## Table of elastic constant C12, minimum optical phonon frequency and lattice parameter a for crystals of space group I-4 that contain oxygen

We calculated the elastic constant C12, minimum optical phonon frequency and lattice parameter a of 12 crystals of space group I-4 that contain oxygen with PET-MAD-S 1.6, using UPET. The table collects the results.

| crystal | C12 (GPa) | min. optical phonon at Γ (cm⁻¹) | a (Å) |
|---|---|---|---|
| LiAlGeO4 | 35.2 | 227.06 | 4.5672 |
| ZrHfGe2O8 | 177.4 | 150.68 | 4.8645 |
| HfGe2SnO8 | 186.4 | 125.12 | 4.8330 |
| VAlSn2O8 | 180.6 | 111.57 | 4.8327 |
| Ti2VAlO8 | 176.1 | 101.86 | 4.6940 |
| Ca2WMoO8 | 67.2 | 97.07 | 5.2283 |
| Sc2TaVO8 | 189.7 | 90.29 | 4.9386 |
| Sr2WMoO8 | 65.2 | 84.54 | 5.4150 |
| NaInW2O8 | 81.5 | 76.13 | 5.0901 |
| BaCaW2O8 | 62.8 | 67.04 | 5.4556 |
| BaCdW2O8 | 67.8 | 55.09 | 5.4377 |
| BaW2PbO8 | 72.3 | 37.43 | 5.5669 |

The minimum optical phonon frequency ranges from 37.43 cm⁻¹ for BaW2PbO8 up to 227.06 cm⁻¹ for LiAlGeO4. Crystals with a higher minimum optical phonon frequency mostly have a smaller lattice parameter a. Compare ZrHfGe2O8 and Ti2VAlO8. The minimum optical phonon frequency of ZrHfGe2O8 is higher, 150.68 cm⁻¹ against 101.86 cm⁻¹, but its lattice parameter a is larger: 4.8645 Å against 4.6940 Å. Split the table: 3 crystals contain germanium. Their mean minimum optical phonon frequency is 167.62 cm⁻¹, against 80.11 cm⁻¹ for the rest. These results say nothing about whether every crystal here can actually be made. Some exist only on paper.